Calculations with PBE0@PBE in GPAW gave the electron affinity, minimum direct gap and ionisation energy of 9 films with (110) faces. The table below shows the results. Structure relaxation was done earlier, with LDA.

| crystal | crystal structure | film | electron affinity (eV) | minimum direct gap (eV) | ionisation energy (eV) |
|---|---|---|---|---|---|
| BaS(110) | rock salt | 13.3 Å | 1.37 | 3.613 | 4.9 |
| InSb(110) | – | 9 Å, Sb at the surface | 3.25 | 2.063 | 5.2 |
| SiC(110) | zinc blende | 9.2 Å, H-capped | 2.47 | 3.629 | 6.1 |
| CsCl(110) | – | 8 Å, Cs at the surface | 0.49 | 6.320 | 6.8 |
| GaN(110) | zinc blende | 11.0 Å | 3.34 | 3.648 | 6.9 |
| CsRb2Cl3(110) | – | 8 Å, Rb at the surface | 0.74 | 6.272 | 7.0 |
| Si4SeO7(110) | – | 12 Å, Se at the surface | 3.24 | 4.593 | 7.8 |
| SiS2(110) | I-42d | 13.3 Å | 3.65 | 4.253 | 7.8 |
| CaF2(110) | fluorite | 15.1 Å | 0.48 | 8.385 | 8.9 |

Most crystals with a larger minimum direct gap also show a higher ionisation energy. CsCl(110) and SiS2(110) are an exception. CsCl(110) has the larger minimum direct gap (6.320 eV against 4.253 eV). Yet its ionisation energy is lower, at 6.8 eV against 7.8 eV. The ionisation energy of CaF2(110) is 8.9 eV. This is the highest value in the table. The ionisation energy of BaS(110) is the lowest, at 4.9 eV. BaS(110) and GaN(110) show how the ionisation energy can differ at a similar minimum direct gap. The minimum direct gap is 3.613 eV and 3.648 eV. The ionisation energy is 4.9 eV and 6.9 eV.